### Summary of defect formation energy and maximum shift of a host atom for point defects in crystals that contain silicon

This table holds calculated defect formation energy and maximum shift of a host atom for 9 point defects in crystals that contain silicon, obtained with PBE in VASP.

```
crystal	crystal structure	defect	defect formation energy (eV)	max. shift of a host atom (Å)
Al4SiO8	C2/m	O vacancy (next to 4 Al), cell of 25 atoms	6.592	0.264
Si	diamond	Si vacancy, cell of 31 atoms	3.756	0.089
HfTiSi4	Amm2	Ti vacancy, cell of 29 atoms	2.659	0.158
Ta2Si	I4/mcm	Ta-on-Si antisite, cell of 24 atoms	2.225	0.063
V6PtSi	Pm-3	V-on-Si antisite, cell of 32 atoms	1.239	0.021
Si5Sn	P2/m	Sn-on-Si antisite (site 2 of 5), cell of 24 atoms	0.445	0.217
CoNi3Si8	Pm-3m	Co-on-Ni antisite, cell of 24 atoms	-0.585	0.028
Si7Ge3	R3m	F interstitial, cell of 31 atoms	-1.408	0.972
Si2GeN4	Pm	Si-on-Ge antisite (site 2 of 2), cell of 28 atoms	-2.511	0.086
```

At the top of the range in maximum shift of a host atom stood the F interstitial in Si7Ge3 with 0.972 Å, and at the bottom the V-on-Si antisite in V6PtSi with 0.021 Å. We saw no clear link between the maximum shift of a host atom and the defect formation energy of these crystals. The defects were neutral, and their energies were for atoms exchanged with the pure elements.